Density of states near the Fermi level and defect formation energy of hydrogen interstitials in crystals that contain silicon

For 8 hydrogen interstitials in crystals that contain silicon, I ran PBEsol calculations in VASP and collected the density of states near the Fermi level and defect formation energy in the table below.

<table>
<tr><th>crystal</th><th>crystal structure</th><th>defect</th><th>DOS within 0.4 eV of the Fermi level (states/eV per atom)</th><th>defect formation energy (eV)</th></tr>
<tr><td>Ta2Si</td><td>I4/mcm</td><td>H interstitial, cell of 25 atoms</td><td>0.56</td><td>-0.090</td></tr>
<tr><td>Si3C</td><td>P3m1</td><td>H interstitial, cell of 37 atoms</td><td>0.20</td><td>0.259</td></tr>
<tr><td>Pd2Si</td><td>P-62m</td><td>H interstitial, cell of 28 atoms</td><td>0.15</td><td>0.562</td></tr>
<tr><td>MoSiGe</td><td>Pnma</td><td>H interstitial, cell of 25 atoms</td><td>0.13</td><td>0.586</td></tr>
<tr><td>PtRuRe2Si2</td><td>Pmn2_1</td><td>H interstitial, cell of 25 atoms</td><td>0.55</td><td>0.638</td></tr>
<tr><td>HfSi2</td><td>Cmcm</td><td>H interstitial, cell of 31 atoms</td><td>0.28</td><td>0.948</td></tr>
<tr><td>TiSi2</td><td>Cmcm</td><td>H interstitial, cell of 31 atoms</td><td>0.30</td><td>1.020</td></tr>
<tr><td>WSi2</td><td>I4/mmm</td><td>H interstitial, cell of 28 atoms</td><td>0.15</td><td>1.444</td></tr>
</table>

There is no clear trend between the density of states near the Fermi level and the defect formation energy here. The H interstitial in Ta2Si has the highest density of states near the Fermi level in the table at 0.56 states/eV per atom, and the H interstitial in MoSiGe the lowest density of states near the Fermi level at 0.13 states/eV per atom.

All defects here are neutral. Their energies refer to atoms exchanged with the pure elements.